### Volume per atom and density for a set of crystals that contain antimony

Listed: volume per atom and density of 14 crystals that contain antimony, computed with PBE in the unnamed code.

<table>
<tr><th>crystal</th><th>structure</th><th>volume per atom (Å³)</th><th>density (g/cm³)</th></tr>
<tr><td>ReSb3</td><td>Cu3Au type</td><td>22.5</td><td>10.2</td></tr>
<tr><td>SbS</td><td>rock salt</td><td>24.3</td><td>5.3</td></tr>
<tr><td>In3Sb</td><td>Fm-3m</td><td>28.2</td><td>6.9</td></tr>
<tr><td>Sn2Sb2Te</td><td>P6/mmm</td><td>32.6</td><td>6.2</td></tr>
<tr><td>SbSe2</td><td>P6mm</td><td>26.1</td><td>5.9</td></tr>
<tr><td>Ga5Sb3As2</td><td>I-4m2</td><td>27.4</td><td>5.2</td></tr>
<tr><td>CsSb2</td><td>P4/nmm</td><td>44.4</td><td>4.7</td></tr>
<tr><td>AlGa2Sb3</td><td>P4mm</td><td>24.3</td><td>6.0</td></tr>
<tr><td>MoSb</td><td>P2_13</td><td>18.9</td><td>9.6</td></tr>
<tr><td>Au2Sb</td><td>Immm</td><td>20.7</td><td>13.8</td></tr>
<tr><td>GaRe2Sb3</td><td>P6/mmm</td><td>20.6</td><td>10.8</td></tr>
<tr><td>Al2InSb3</td><td>I-4m2</td><td>32.1</td><td>4.6</td></tr>
<tr><td>TaSb</td><td>P4/mmm</td><td>24.3</td><td>10.3</td></tr>
<tr><td>Sb3P</td><td>Cu3Au type</td><td>24.5</td><td>6.7</td></tr>
</table>

A larger volume per atom mostly goes with a lower density here. Compare In3Sb (volume per atom 28.2 Å³, density 6.9 g/cm³) with SbS (volume per atom 24.3 Å³, density 5.3 g/cm³). In3Sb has the larger volume per atom, yet the higher density. The density of In3Sb exceeds that of SbS in spite of a larger volume per atom. This follows from the heavier atoms of In3Sb, with a mean atomic mass of 116.55 u against 76.91 u, since density equals mean atomic mass divided by volume per atom.